**Crystals of four elements: mean nearest-neighbour distance, shear modulus, maximum zone-centre phonon frequency without LO shift and elastic constant C44**

Here 16 crystals of four elements are set side by side by their mean nearest-neighbour distance, shear modulus, maximum zone-centre phonon frequency without LO shift and elastic constant C44. Every value was computed with PET-OMAD-S using UPET 0.3.1.

| crystal | mean nearest-neighbour distance (Å) | shear modulus (GPa) | max. phonon at Γ, no LO shift (cm⁻¹) | C44 (GPa) |
|---|---|---|---|---|
| NaPdPSe4 (I4/mcm) | 2.39 | 10.2 | 446.94 | 5.4 |
| VInHg2As4 (I-4) | 2.46 | 10.9 | 323.63 | 13.5 |
| Cd2HgTe2Se (P3m1) | 2.73 | 13.9 | 164.84 | 11.8 |
| LiCu4As2P (P4/mmm) | 2.36 | 14.1 | 545.74 | 5.6 |
| ScInAsN (P3m1) | 2.27 | 16.1 | 460.44 | 6.8 |
| GaAgSnS4 (I-4) | 2.34 | 17.9 | 343.86 | 25.1 |
| Be3Cd3Se5S (P3m1) | 2.32 | 23.7 | 586.28 | 18.9 |
| Zn3Cd2SeS4 (R3m) | 2.37 | 24.2 | 338.46 | 20.3 |
| PtPbTeSe (P4/mmm) | 2.86 | 25.5 | 172.61 | 7.0 |
| LuBi2ClO4 (P4/mmm) | 2.37 | 46.3 | 499.52 | 23.2 |
| Ba2YBiO6 (Fm-3m) | 2.29 | 69.1 | 694.70 | 56.9 |
| ScAl2Ga3N6 (P-4m2) | 1.94 | 78.7 | 763.09 | 86.8 |
| Ti4AlInC2 (P-6m2) | 2.31 | 93.2 | 656.99 | 87.3 |
| ZrSiGe4N8 (R3m) | 1.93 | 118.2 | 944.51 | 99.3 |
| Zr5HfCN5 (P3m1) | 2.27 | 140.8 | 614.14 | 175.5 |
| Hf2Ti2VN5 (R-3m) | 2.14 | 149.9 | 606.07 | 190.8 |

The elastic constant C44 spans a range from 5.4 GPa for NaPdPSe4 up to 190.8 GPa for Hf2Ti2VN5. In most cases, the crystals with the higher shear modulus are also the ones with the higher elastic constant C44. The comparison between ScInAsN and VInHg2As4 breaks the pattern. The shear modulus is 16.1 GPa for ScInAsN and 10.9 GPa for VInHg2As4, but the elastic constant C44 of ScInAsN, 6.8 GPa, is lower than the 13.5 GPa found for VInHg2As4. Also at odds with the trend are PtPbTeSe and GaAgSnS4. The shear modulus of PtPbTeSe is higher (25.5 GPa against 17.9 GPa for GaAgSnS4), and yet GaAgSnS4 shows an elastic constant C44 of 25.1 GPa while that of PtPbTeSe is 7.0 GPa, so it is PtPbTeSe whose elastic constant C44 is lower. The 5 crystals in the table that contain nitrogen have a mean elastic constant C44 of 111.8 GPa, compared with 25.0 GPa for the rest.